### Computed mean nearest-neighbour distance and surface energy for a set of films with (11-20) faces that contain arsenic

The table lists the mean nearest-neighbour distance and surface energy of 8 films with (11-20) faces that contain arsenic, calculated with MACE-MPA-0+D3(BJ) in MACE.

```
crystal            crystal structure   film  mean nearest-neighbour distance (Å)  surface energy (J/m²)
Al3As2P(11-20)                  P3m1  8.0 Å                                2.377                   0.92
AlAs(11-20)                 wurtzite  8.0 Å                                2.431                   0.82
AsP(11-20)                       R3m  5.4 Å                                2.288                   0.82
AlGaInAs3(11-20)                P3m1  4.2 Å                                2.467                   0.69
Al2SbAs(11-20)                  P3m1  6.3 Å                                2.482                   0.66
InAs(11-20)                 wurtzite  6.5 Å                                2.631                   0.64
Ga2InSbAs2(11-20)               P3m1  4.3 Å                                2.505                   0.60
In5Sb2AsP2(11-20)                R3m  8.7 Å                                2.621                   0.58
```

The surface energy ranges from 0.58 J/m² for In5Sb2AsP2(11-20) to 0.92 J/m² for Al3As2P(11-20). Crystals with a higher surface energy tend to have a smaller mean nearest-neighbour distance. The trend does not hold for Al3As2P(11-20) against AsP(11-20). Although Al3As2P(11-20) has a higher surface energy, 0.92 J/m² compared with 0.82 J/m², its mean nearest-neighbour distance of 2.377 Å is larger than the 2.288 Å of AsP(11-20). Dividing the table by whether the crystals contain indium gives 4 crystals with a mean surface energy of 0.63 J/m² and a remainder with a mean of 0.80 J/m².